Results for crystals that contain selenium: minimum direct gaps

The minimum direct gaps reported here for 7 crystals that contain selenium are calculated values. They were obtained with VASP, using r2SCAN. Structural relaxation was carried out with rev-vdW-DF2 before the calculations reported here. The mean atomic mass is given for reference and is derived from the chemical formula alone.

| crystal | minimum direct gap (eV) | mean atomic mass (u) |
|---|---|---|
| Ge2SeS (P2_1/m) | 1.281 | 64.07 |
| ZrSeS (P-3m1) | 1.514 | 67.42 |
| GeSe2 (I-42d) | 1.878 | 76.86 |
| GeSnSe2 (Pmc2_1) | 1.165 | 87.32 |
| Cd4Se3S (Pmm2) | 0.982 | 89.83 |
| ZrPtSe4 (P2_1/m) | 0.650 | 100.36 |
| PtSnSe4 (P2_1/m) | 0.445 | 104.95 |

Where the mean atomic mass is higher, the minimum direct gap is mostly smaller. This trend is not followed by GeSe2 and Ge2SeS. For GeSe2, the mean atomic mass is 76.86 u and the minimum direct gap is 1.878 eV, while for Ge2SeS they are 64.07 u and 1.281 eV. Thus the mean atomic mass of GeSe2 is higher, but its minimum direct gap is larger. The largest minimum direct gap in the table is found for GeSe2, at 1.878 eV, and the smallest for PtSnSe4, at 0.445 eV.